**Degree of spin polarisation near the Fermi level and net spin moment per atom of crystals that contain cobalt**

Each row of the table belongs to one of 8 crystals that contain cobalt and shows its degree of spin polarisation near the Fermi level and net spin moment per atom, as VASP calculates them with BLYP. We use crystal structures that PBEsol relaxed beforehand.

```
crystal	structure	degree of spin polarisation (%)	net moment per atom (μB)
Co3Rh	Cu3Au type	39.3	1.337
MnFeCoNi5	Pmm2	14.8	1.277
Co2NiCu	Cm	70.1	0.916
Co2CuPt	Cm	68.2	0.879
Co2CuAg	Cm	64.2	0.769
Co3Cu3Sb2	P-4m2	40.7	0.296
ZnCoPb2S4	P4/mmm	72.5	0.199
KYCoO3	Imm2	99.5	0.167
```

- The degree of spin polarisation near the Fermi level ranges from 14.8 % for MnFeCoNi5 to 99.5 % for KYCoO3.
- The degree of spin polarisation near the Fermi level and the net spin moment per atom tend to move in opposite directions: a higher degree of spin polarisation near the Fermi level usually comes with a smaller net spin moment per atom.
- Co2NiCu runs against this tendency: its degree of spin polarisation near the Fermi level is higher than that of Co3Cu3Sb2 (70.1 % against 40.7 %), yet its net spin moment per atom is larger (0.916 μB against 0.296 μB).